Calculations with vdW-DF2 in SIESTA give the densities of states near the Fermi level shown here. The set holds 9 crystals that contain sulfur. The geometry was not relaxed here. That step used PBE+D3(BJ) beforehand. Mean atomic mass needs no calculation. The formula alone gives it.

| crystal | DOS within 0.2 eV of the Fermi level (states/eV per atom) | mean atomic mass (u) |
|---|---|---|
| TiSeS (P6_3mc) | 0.241 | 52.97 |
| VMoSeS3 (P3m1) | 0.180 | 53.67 |
| VPtS4 (C2/m) | 0.367 | 62.38 |
| TaVSe2S2 (P3m1) | 0.572 | 75.66 |
| VReTeS3 (P3m1) | 0.666 | 76.82 |
| TaS2 (R-3m) | 0.510 | 81.69 |
| TaSnSe2S2 (P3m1) | 0.517 | 86.95 |
| ReSnTeS3 (P3m1) | 0.531 | 88.12 |
| Ta2PdSe3S3 (Cm) | 0.158 | 89.05 |

Density of states near the Fermi level spans from 0.158 states/eV per atom for Ta2PdSe3S3 to 0.666 states/eV per atom for VReTeS3. So VReTeS3 has the highest density of states near the Fermi level and Ta2PdSe3S3 the lowest density of states near the Fermi level. Mean atomic mass and density of states near the Fermi level do not follow each other in any clear way in this set. A mean density of states near the Fermi level of 0.334 states/eV per atom holds for the 5 crystals that contain selenium. The remaining crystals average 0.518 states/eV per atom.